# Distance to the site's neighbours and change in volume per atom of point defects in crystals that contain gallium

Below are distance to the site's neighbours and change in volume per atom for 11 point defects in crystals that contain gallium. The values come from PET-OMat-S calculations run in UPET 0.3.1.

| crystal | crystal structure | defect | mean distance to neighbours (Å) | change in volume (%) |
|---|---|---|---|---|
| Al3GaB2N6 | P31m | 25% Hg | 2.224 | 9.545 |
| Ga2O3 | C2/m | 12.5% Sn | 2.035 | 5.334 |
| Al2GaN3 | P3m1 | 25% Mg | 2.063 | 4.096 |
| Al5GaN6 | P31m | 6.67% Cd | 2.198 | 3.049 |
| GaInAsP | Cm | Te-doped, cell of 24 atoms | 2.805 | 2.535 |
| GaN | wurtzite | Cd-doped, cell of 36 atoms | 2.208 | 2.199 |
| AlGa3InAs5 | R3m | Sn-doped, cell of 30 atoms | 2.666 | 2.115 |
| Al2GaInN4 | P-42m | 25% Zn | 2.041 | 2.036 |
| Be4GaRe | F-43m | Ge-doped, cell of 48 atoms | 2.608 | 0.006 |
| AlGa2Sb3 | Cm | 25% Si | 2.663 | -0.067 |
| GaInO3 | R3 | 12.5% Zn | 1.945 | -2.167 |

Te-doped GaInAsP has the largest distance to the site's neighbours in the table, 2.805 Å. GaInO3 with 12.5% Zn has the smallest, 1.945 Å. Across these crystals, distance to the site's neighbours does not follow change in volume per atom in any clear way. Of the crystals listed, 5 contain nitrogen. For them the distance to the site's neighbours averages 2.147 Å. The remaining crystals average 2.454 Å.